Computed formation energy, shear modulus and elastic constant C13, crystals of space group P3m1 that contain germanium

This table holds formation energy, shear modulus and elastic constant C13 of 11 crystals of space group P3m1 that contain germanium, all worked out by calculation in MACE 0.3.16 with MACE-MPA-0.

\begin{tabular}{lrrr}
\hline
crystal & formation energy (eV/atom) & shear modulus (GPa) & C13 (GPa) \\
\hline
Ir7SiGe & 0.0362 & 58.08 & 207.1 \\
Ni5Ru2Si2Ge2 & -0.2749 & 39.16 & 103.8 \\
Si4GeC & 0.2804 & 33.93 & 64.7 \\
TaGaGeC & 0.2019 & 21.13 & 61.4 \\
MgGePN & -0.4557 & 42.49 & 58.3 \\
NbGaGeC & 0.2193 & 16.93 & 45.1 \\
Si5Ge5Pb2 & 0.1896 & 26.03 & 41.8 \\
GePbC & 0.8534 & 10.96 & 40.5 \\
SiGe3Sn2 & 0.0726 & 22.78 & 38.1 \\
Ge7Sn2Pb3 & 0.1656 & 13.37 & 31.3 \\
MgGeBiN & -0.1254 & 11.21 & 20.0 \\
\hline
\end{tabular}

- The lowest elastic constant C13 is that of MgGeBiN, 20.0 GPa. The highest is that of Ir7SiGe, 207.1 GPa.
- A higher elastic constant C13 tends to go with a higher shear modulus, though not in every case.
- One exception: Si4GeC has a higher elastic constant C13 than MgGePN, 64.7 GPa against 58.3 GPa, but a lower shear modulus, 33.93 GPa against 42.49 GPa.
- Likewise for TaGaGeC and Si5Ge5Pb2. The elastic constant C13 of TaGaGeC is higher (61.4 GPa against 41.8 GPa), but its shear modulus is lower (21.13 GPa against 26.03 GPa).
- Mean elastic constant C13: 91.1 GPa for the 5 crystals that contain silicon, 42.8 GPa for the rest.